A table of outward shift of the neighbours, defect formation energy and maximum shift of a host atom for point defects in crystals that contain nickel

The table below lists 9 point defects in crystals that contain nickel with their outward shift of the neighbours, defect formation energy and maximum shift of a host atom, all of them calculated with SevenNet-0 in SevenNet.

\begin{tabular}{lrrrrr}
\hline
crystal & crystal structure & defect & mean outward shift of neighbours (Å) & defect formation energy (eV) & max. shift of a host atom (Å) \\
\hline
CoNi3MoSi7 & R3m & Mo-on-Si antisite (site 7 of 7), cell of 36 atoms & 0.235 & -0.447 & 0.3 \\
FeNi & WC type & Fe vacancy, cell of 35 atoms & -0.023 & 1.089 & 0.0 \\
HfCoNiSi2 & C2/m & Hf vacancy, cell of 29 atoms & 0.010 & 3.358 & 0.1 \\
NiSe & NiAs type & Se vacancy, cell of 31 atoms & 0.300 & 0.494 & 0.3 \\
NiAs2 & Pa-3 & Ni vacancy, cell of 23 atoms & 0.212 & 1.172 & 0.2 \\
Ni3PdRu4Si4 & Pm & Pd-on-Si antisite (next to 2 Ni, 2 Pd and 5 Ru), cell of 24 atoms & 0.098 & 2.261 & 0.2 \\
Co3NiSi4 & R3 & Si vacancy (next to 6 Co, 1 Ni and 6 Si), cell of 31 atoms & -0.013 & 1.218 & 0.1 \\
FeNiP & P-62m & Ni-on-Fe antisite, cell of 27 atoms & 0.005 & -0.034 & 0.1 \\
TiAl4Ni & Amm2 & Al-on-Ni antisite, cell of 36 atoms & 0.057 & 0.630 & 0.4 \\
\hline
\end{tabular}

Of all the crystals here, the outward shift of the neighbours is largest for the Se vacancy in NiSe (0.300 Å) and smallest for the Fe vacancy in FeNi (−0.023 Å). Looking across the table, a larger outward shift of the neighbours tends to come with a larger maximum shift of a host atom. The tendency does not hold for every pair. The Ni vacancy in NiAs2 has the larger outward shift of the neighbours (0.212 Å against 0.057 Å for the Al-on-Ni antisite in TiAl4Ni), yet its maximum shift of a host atom of 0.2 Å is smaller than that of the Al-on-Ni antisite in TiAl4Ni, at 0.4 Å. The defects here are neutral, and their energies are for atoms exchanged with the pure elements.